**Crystals of space group P4mm and their mean nearest-neighbour distance and density**

For 14 crystals of space group P4mm I have computed the mean nearest-neighbour distance and density with PBE, using VASP 6.6.1. The results are collected in the table below. The mean atomic mass is derived from the formula of each crystal and not from the calculations.

| crystal | mean nearest-neighbour distance (Å) | density (g/cm³) | mean atomic mass (u) |
|---|---|---|---|
| LiBe2AgP2 | 2.34 | 3.91 | 32.46 |
| Ta3NbSe10 | 2.45 | 4.22 | 101.82 |
| NaInO2 | 2.20 | 4.71 | 42.45 |
| LaB5C | 1.81 | 4.96 | 29.28 |
| ScZrCu2Si4 | 2.55 | 4.97 | 46.95 |
| Zn2SnAsP | 2.59 | 5.11 | 71.07 |
| ZrTi2NbN4 | 2.12 | 6.57 | 41.99 |
| HgSn2N2 | 2.25 | 7.35 | 93.20 |
| LaScPd2Sb4 | 2.94 | 7.67 | 110.47 |
| HfCu3Sb2 | 2.66 | 9.16 | 102.11 |
| Al2Ni2CuPt | 2.50 | 9.37 | 71.66 |
| Hf2MoSiN4 | 2.10 | 10.16 | 67.13 |
| ZrInCoAu | 2.79 | 10.52 | 115.49 |
| Ta3Nb4Ru7 | 2.72 | 11.98 | 115.85 |

A larger mean nearest-neighbour distance goes, in most cases, with a higher mean atomic mass. Consider LiBe2AgP2 and Hf2MoSiN4. The mean nearest-neighbour distance is 2.34 Å for LiBe2AgP2 and 2.10 Å for Hf2MoSiN4, so LiBe2AgP2 has the larger mean nearest-neighbour distance. Its mean atomic mass, however, is lower: 32.46 u, as against 67.13 u. Of the crystals in the table, LaScPd2Sb4 has the largest mean nearest-neighbour distance, 2.94 Å, and LaB5C the smallest, 1.81 Å.